## Results for crystals that contain oxygen: formation energy and mean nearest-neighbour distance

This table gives calculated values of the formation energy and mean nearest-neighbour distance for 9 crystals that contain oxygen. The calculations used MACE-MPA-0 and were carried out in MACE 0.3.16. Unlike the other quantities, the mean atomic mass is determined by the formula alone and was not calculated.

```json
[
  {"crystal": "MgTiO3", "structure": "Pnma", "formation energy (eV/atom)": -3.0255, "mean atomic mass (u)": 24, "mean nearest-neighbour distance (Å)": 1.99},
  {"crystal": "HfSi3O8", "structure": "P3m1", "formation energy (eV/atom)": -3.0277, "mean atomic mass (u)": 33, "mean nearest-neighbour distance (Å)": 1.65},
  {"crystal": "HfSi3O8", "structure": "Fmm2", "formation energy (eV/atom)": -3.0659, "mean atomic mass (u)": 33, "mean nearest-neighbour distance (Å)": 1.65},
  {"crystal": "Sc4Se2SO3", "structure": "C2", "formation energy (eV/atom)": -2.4422, "mean atomic mass (u)": 42, "mean nearest-neighbour distance (Å)": 2.27},
  {"crystal": "Zn2GeSnO6", "structure": "R3", "formation energy (eV/atom)": -1.6520, "mean atomic mass (u)": 42, "mean nearest-neighbour distance (Å)": 1.97},
  {"crystal": "Zr3SnO8", "structure": "Pm-3m", "formation energy (eV/atom)": -2.9893, "mean atomic mass (u)": 43, "mean nearest-neighbour distance (Å)": 2.23},
  {"crystal": "La2ScRuO6", "structure": "I4/m", "formation energy (eV/atom)": -2.9361, "mean atomic mass (u)": 52, "mean nearest-neighbour distance (Å)": 2.13},
  {"crystal": "TaAsO4", "structure": "Pc", "formation energy (eV/atom)": -2.2812, "mean atomic mass (u)": 53, "mean nearest-neighbour distance (Å)": 1.87},
  {"crystal": "Ba2In2O5", "structure": "Pmm2", "formation energy (eV/atom)": -2.1287, "mean atomic mass (u)": 65, "mean nearest-neighbour distance (Å)": 2.23}
]
```

In general, the formation energy tends to be higher where the mean atomic mass is higher. One deviation concerns La2ScRuO6 and Zn2GeSnO6. The mean atomic mass is higher for La2ScRuO6, at 52 u against 42 u, but the formation energy of La2ScRuO6, -2.9361 eV/atom, is lower than that of Zn2GeSnO6, -1.6520 eV/atom. Among the crystals in the table, Zn2GeSnO6 has the highest formation energy, at -1.6520 eV/atom, and HfSi3O8 (Fmm2) has the lowest formation energy, at -3.0659 eV/atom.